Crystals of space group I4/m: Young's modulus and elastic constant C44

We consider 11 crystals of space group I4/m. Their Young's modulus and elastic constant C44 were calculated with MACE at the MACE-MPA-0 level and are listed below.

```
crystal,Young's modulus (GPa),C44 (GPa)
Ti5CN4,475,179
Hf5CN4,413,148
Zr5CN4,373,131
ZrHf4N5,332,105
Zr4HfN5,330,103
Hf4CrN5,277,96
Zr4HfO10,229,41
Mg4CuO5,205,111
ZnCd4O5,125,48
Ba4CaO5,94,35
Cu4TeSe5,72,21
```

On the whole, the crystals with the higher Young's modulus are also those with the higher elastic constant C44. An exception is Zr4HfN5. Its Young's modulus of 330 GPa exceeds the 205 GPa of Mg4CuO5, but its elastic constant C44, 103 GPa, is lower than that of Mg4CuO5, 111 GPa. Of the crystals in the table, 3 contain carbon. Their mean elastic constant C44 is 153 GPa, and that of the others 70 GPa. The elastic constant C44 does not change in one direction along the series Ti5CN4 179 GPa, Zr5CN4 131 GPa, Hf5CN4 148 GPa, although only one element is replaced by the next one down its group.